Crystals of space group R3 that contain chlorine: band gap and lattice parameter a

The table lists band gap and lattice parameter a for 6 crystals of space group R3 that contain chlorine. All values were calculated with PBE+D3(BJ) in VASP 6.6.1.

| crystal | band gap (eV) | a (Å) |
|---|---|---|
| HfCdCl6 | 3.669 | 6.4910 |
| Ni3P3TeCl3 | 0.000 | 5.8186 |
| CdGeCl6 | 2.454 | 6.3655 |
| TiNiCl6 | 1.293 | 5.9891 |
| Sc2Br3Cl3 | 3.033 | 6.5138 |
| SnPbCl6 | 2.608 | 6.9300 |

In this table, a larger band gap tends to go with a larger lattice parameter a. The tendency has exceptions. HfCdCl6 and SnPbCl6 are an example of an exception. Although the band gap of HfCdCl6 is larger, at 3.669 eV against 2.608 eV, its lattice parameter a is smaller, at 6.4910 Å against 6.9300 Å. The lattice parameter a is largest for SnPbCl6 (6.9300 Å) and smallest for Ni3P3TeCl3 (5.8186 Å).